**Computed net spin moment per atom, density and volume per atom of crystals of two elements**

In the unnamed code, we ran r2SCAN calculations on 13 crystals of two elements. The table holds the resulting net spin moment per atom, density and volume per atom.

| crystal | structure | net moment per atom (μB) | density (g/cm³) | volume per atom (Å³) |
|---|---|---|---|---|
| VAg4 | C2/m | 0.00 | 9.4 | 17.016 |
| VAg3 | P4/mmm | 0.00 | 9.3 | 16.766 |
| VO2 | I4_1/amd | 0.33 | 4.3 | 10.767 |
| NdB6 | Pm-3m | 0.48 | 4.9 | 10.102 |
| VSi | zinc blende | 0.50 | 3.1 | 21.442 |
| NiPd | Fd-3m | 0.58 | 10.5 | 13.038 |
| MoO2 | fluorite | 0.67 | 7.1 | 9.948 |
| MoP2 | Pa-3 | 0.77 | 4.8 | 18.166 |
| CoAu | P4/mmm | 0.99 | 14.5 | 14.609 |
| FePt2 | I4/mmm | 1.28 | 17.2 | 14.369 |
| MnNi | CsCl type | 2.39 | 7.6 | 12.440 |
| Fe7Cu | Fm-3m | 2.42 | 7.9 | 11.981 |
| Mn5Ge2 | C2/c | 2.53 | 6.7 | 14.775 |

Among the crystals in the table, 4 contain vanadium. Their mean net spin moment per atom is 0.21 μB, compared with 1.35 μB for all others. The density does not follow the net spin moment per atom in any clear way here.